### Calculated mean nearest-neighbour distance and band gap of crystals that contain zirconium

The following table holds calculated values of the mean nearest-neighbour distance and band gap for 11 crystals that contain zirconium. The calculations were done with WC in SIESTA.

\begin{tabular}{lrrr}
\hline
crystal & structure & mean nearest-neighbour distance (Å) & band gap (eV) \\
\hline
ZrO2 & I4/m & 2.00 & 3.91 \\
Zr2HfTiO8 & Cm & 2.01 & 2.84 \\
Zr3N4 & Fd-3m & 2.13 & 0.47 \\
Ba2ZrTiO6 & Pmm2 & 2.14 & 2.31 \\
SrCaZr2O6 & Cmmm & 2.17 & 3.17 \\
Mg2ZrHfO6 & P4/mmm & 2.19 & 0.79 \\
ZrHfN2 & C2/m & 2.26 & 0.00 \\
ZrSO & P4/nmm & 2.36 & 0.61 \\
ZrTiPd2Si4 & Pm & 2.48 & 0.00 \\
ZrHf3Se8 & P1 & 2.62 & 0.60 \\
ZrTi3Si2Ge2 & Pmm2 & 2.63 & 0.00 \\
\hline
\end{tabular}

Averaged over the 6 crystals that contain oxygen, the band gap comes to 2.27 eV. The other crystals give a mean of 0.21 eV. Where the band gap is larger, the mean nearest-neighbour distance is mostly smaller. This does not hold for Mg2ZrHfO6 and Zr3N4. The band gap of Mg2ZrHfO6 is larger (0.79 eV against 0.47 eV), but its mean nearest-neighbour distance is larger, at 2.19 Å against 2.13 Å. Another case of this kind is given by ZrHf3Se8 and ZrHfN2. The band gap of ZrHf3Se8 is larger, at 0.60 eV against 0.00 eV, but the mean nearest-neighbour distance of ZrHf3Se8 is larger, with 2.62 Å compared with 2.26 Å for ZrHfN2. Some of the crystals here exist only on paper, and calculations of this kind cannot show whether all of them can be made.